## Mean nearest-neighbour distance and minimum optical phonon frequency of crystals of space group R3m

The table lists the mean nearest-neighbour distance and minimum optical phonon frequency of 12 crystals of space group R3m, calculated with MACE-MPA-0 in MACE 0.3.16.

\begin{tabular}{lrr}
\hline
crystal & mean nearest-neighbour distance (Å) & min. optical phonon at Γ (cm⁻¹) \\
\hline
AlGaCO & 1.926 & 132.94 \\
ZrTiSn2O6 & 2.015 & 42.26 \\
HfSnPb2O6 & 2.138 & -84.75 \\
Y2ScGaN4 & 2.306 & 69.03 \\
Zn4CdS5 & 2.373 & 38.42 \\
AlBSb2 & 2.388 & 64.31 \\
Mg3PbS4 & 2.523 & 17.10 \\
ZnSnSeS & 2.526 & 27.82 \\
Co2Cu3AgSn2 & 2.604 & 14.27 \\
MgCdSe2 & 2.624 & 45.15 \\
ZnCdTe2 & 2.742 & 32.10 \\
CdPbSeS & 2.862 & 52.47 \\
\hline
\end{tabular}

The largest mean nearest-neighbour distance in the table belongs to CdPbSeS (2.862 Å), the smallest mean nearest-neighbour distance to AlGaCO (1.926 Å). No clear relation between mean nearest-neighbour distance and minimum optical phonon frequency is apparent in this table.

Imaginary phonon frequencies are listed in the table as negative values. Any such value shows that the structure, in this form, is not stable. These calculations say nothing about whether all of the crystals can be made, and some exist only on paper.